Crystals of space group R-3: elastic constant C13 and transverse speed of sound

The table below lists the elastic constant C13 and transverse speed of sound of 13 crystals of space group R-3, all calculated with PET-MAD-S 1.6 in UPET 0.3.1.

| crystal | C13 (GPa) | transverse speed of sound (km/s) |
|---|---|---|
| NbGaBr6 | 4.97 | 1.2 |
| LiBiCl6 | 10.34 | 1.7 |
| TiZnI6 | 15.81 | 1.5 |
| HfZnF6 | 16.55 | 2.0 |
| TiZnBr6 | 18.20 | 1.8 |
| TiZnCl6 | 22.10 | 2.6 |
| GaInF6 | 31.12 | 2.6 |
| Al6Ag | 61.35 | 3.2 |
| Al6Ru | 75.68 | 4.4 |
| MgGeO3 | 80.11 | 4.6 |
| MgSnO3 | 80.79 | 3.9 |
| TeSO6 | 107.14 | 5.3 |
| TiCu2WO6 | 155.36 | 3.4 |

Of all the crystals here, TiCu2WO6 has the highest elastic constant C13 (155.36 GPa), while NbGaBr6 has the lowest (4.97 GPa). As a rule, though not without exceptions, the crystals whose transverse speed of sound is higher are also those whose elastic constant C13 is higher. You can see an exception in MgGeO3 and TiCu2WO6: MgGeO3 has the higher transverse speed of sound of the two, 4.6 km/s compared with 3.4 km/s, and still its elastic constant C13 (80.11 GPa) is lower than that of TiCu2WO6 (155.36 GPa). Consider the series TiZnCl6 22.10 GPa, TiZnBr6 18.20 GPa, TiZnI6 15.81 GPa, in which a single element is replaced by the next one down its group. The elastic constant C13 drops at each step. For the 4 crystals in the table that contain oxygen, the elastic constant C13 averages 105.85 GPa. The other crystals have a mean elastic constant C13 of 28.46 GPa.